In this example, 14 crystals of four elements are compared. Their elastic constant C12 and formation energy were calculated with SevenNet-0, using SevenNet.

```
crystal,C12 (GPa),formation energy (eV/atom)
AlGaCoRu (P4mm),165.7,-0.51
CsNaBeF4 (P6_3),19.2,-3.01
Gd2GaAu2Sb (P-6m2),107.3,-0.84
AlGa3In2P6 (P3m1),50.1,-0.37
ZrHfGe2O8 (I-4m2),82.7,-2.57
BaCuOF (P4/nmm),85.2,-2.01
GaB3Sb2As2 (P3m1),74.4,0.15
Al3GaIn2P6 (P31m),56.2,-0.46
Ga4NiCu4Pt (P4mm),131.3,-0.17
KSrNb2O6 (P4/mmm),141.5,-2.67
V2CrWN4 (P-3m1),276.8,-0.72
SrHfRu2O6 (Fm-3m),163.7,-1.39
Na6IBrO2 (P4/mmm),20.6,-1.38
NaLiZn3Te4 (P-43m),23.3,-0.58
```

The elastic constant C12 does not follow the formation energy in any clear way for the crystals listed here. When the mean formation energy is taken separately, −0.37 eV/atom is obtained for the 6 crystals that contain gallium and −1.79 eV/atom for the others. The highest formation energy in the table is found for GaB3Sb2As2 (0.15 eV/atom), and the lowest formation energy for CsNaBeF4 (−3.01 eV/atom).